Calculated density, mean nearest-neighbour distance and formation energy of crystals that contain tin

The table lists the density, mean nearest-neighbour distance and formation energy of 8 crystals that contain tin. All values were calculated with PBE in the unnamed plane-wave code.

| crystal | structure | density (g/cm³) | mean nearest-neighbour distance (Å) | formation energy (eV/atom) |
|---|---|---|---|---|
| Cs2SnF6 | P-3m1 | 4.4 | 2.2848 | -2.7571 |
| MgSi2SnO7 | C2 | 4.0 | 1.7165 | -2.4509 |
| KLaSn2O6 | Fm-3m | 6.2 | 2.2175 | -1.9853 |
| SnPbO3 | cubic perovskite | 8.9 | 2.2324 | -1.3181 |
| Na6ZnAlSn | C2/m | 2.2 | 2.9703 | -0.0302 |
| Si3Ge10Sn3 | Imm2 | 4.8 | 2.4754 | 0.0555 |
| Si2SnPb5 | P3m1 | 6.9 | 2.7555 | 0.3240 |
| WSn2 | P6_222 | 11.7 | 2.9216 | 0.5200 |

In most pairs of crystals, the one with the higher formation energy also has the larger mean nearest-neighbour distance. Compare KLaSn2O6 with Cs2SnF6. With -1.9853 eV/atom against -2.7571 eV/atom, KLaSn2O6 has the higher formation energy. Its mean nearest-neighbour distance, however, is smaller, at 2.2175 Å against 2.2848 Å. The tendency also fails for Si2SnPb5 and Na6ZnAlSn. With 0.3240 eV/atom against -0.0302 eV/atom, Si2SnPb5 has the higher formation energy, but its mean nearest-neighbour distance is smaller: 2.7555 Å compared with 2.9703 Å for Na6ZnAlSn. Among these crystals, Na6ZnAlSn has the largest mean nearest-neighbour distance (2.9703 Å) and MgSi2SnO7 the smallest mean nearest-neighbour distance (1.7165 Å).